Computed formation energy and mean nearest-neighbour distance for a set of crystals that contain carbon

For 11 crystals that contain carbon, the formation energy and mean nearest-neighbour distance listed here were calculated with r2SCAN, using VASP 6.6.1.

| crystal | formation energy (eV/atom) | mean nearest-neighbour distance (Å) |
|---|---|---|
| HfTaC2 (Pm) | -0.99 | 2.2556 |
| LaNi2B2C (I4/mmm) | -0.50 | 1.8967 |
| Ta3W3C2N (P3) | -0.45 | 2.1191 |
| HfSi4C5 (R3m) | -0.24 | 1.9112 |
| HfTa2SiC4 (P3m1) | -0.18 | 2.0054 |
| ZrNb3Si2C6 (P3m1) | -0.12 | 2.0012 |
| Ni3C (R-3c) | 0.04 | 1.8706 |
| HgSnCO (R3m) | 0.05 | 2.0928 |
| Si6Ge5C (P31m) | 0.09 | 2.1866 |
| Si3Ge2PbC2 (Pm) | 0.37 | 2.0493 |
| Si4Ge3Pb2C3 (Cm) | 0.42 | 2.0457 |

Of the crystals listed, Si4Ge3Pb2C3 has the highest formation energy, 0.42 eV/atom, and HfTaC2 the lowest, -0.99 eV/atom. Here the formation energy and the mean nearest-neighbour distance appear to vary independently of each other. The 3 crystals that contain germanium have a mean formation energy of 0.29 eV/atom, the others one of -0.30 eV/atom.